Calculations with revPBE in GPAW 26.7.0 gave the minimum direct gaps of the 6 crystals of space group Pna2_1 in this table. Structures: relaxed with PBEsol before the calculations reported here. The mean atomic mass is not a calculated result. It follows from the formula.

\begin{tabular}{lrr}
\hline
crystal & mean atomic mass (u) & minimum direct gap (eV) \\
\hline
SiO2 & 20 & 5.99 \\
LiGaO2 & 27 & 3.54 \\
NbAsO4 & 39 & 2.76 \\
MgSiP2 & 29 & 1.97 \\
ZnGeN2 & 42 & 1.93 \\
GaCuO2 & 41 & 0.21 \\
\hline
\end{tabular}

Where the mean atomic mass is higher, the minimum direct gap tends to be smaller. The tendency does not hold for NbAsO4 against MgSiP2. With a mean atomic mass of 39 u against 29 u, NbAsO4 still has a minimum direct gap of 2.76 eV, which is larger than the 1.97 eV of MgSiP2. The minimum direct gap ranges from 0.21 eV for GaCuO2 to 5.99 eV for SiO2.